## Table of density and mean nearest-neighbour distance for crystals that contain oxygen

The following table gives calculated values for 11 crystals that contain oxygen: the density and mean nearest-neighbour distance, obtained with MACE-MPA-0 in MACE 0.3.16.

| crystal | structure | density (g/cm³) | mean nearest-neighbour distance (Å) |
|---|---|---|---|
| TiSnPb2O6 | Pm | 8.19 | 2.0630 |
| HfTi3O8 | Immm | 5.57 | 1.9747 |
| Ti3TaO8 | P2/m | 5.62 | 1.9650 |
| Li4Hf2WMoO12 | C2 | 5.55 | 1.9916 |
| Sr2ZrSnO6 | Fm-3m | 5.60 | 2.2363 |
| Na8TiSn3O12 | C2 | 4.37 | 2.1627 |
| Sr2MgIrO6 | Fm-3m | 6.38 | 2.1302 |
| Sc3Zn2InO8 | R-3m | 4.83 | 2.0762 |
| YSc2Al3O9 | Cmmm | 4.50 | 1.9289 |
| KTaBi2O6 | P4mm | 7.81 | 2.2001 |
| Ca2Zn3O5 | Immm | 4.82 | 2.1003 |

Of the crystals in the table, Sr2ZrSnO6 has the largest mean nearest-neighbour distance (2.2363 Å) and YSc2Al3O9 has the smallest mean nearest-neighbour distance (1.9289 Å). The mean nearest-neighbour distance does not rise or fall with the density in any consistent manner here.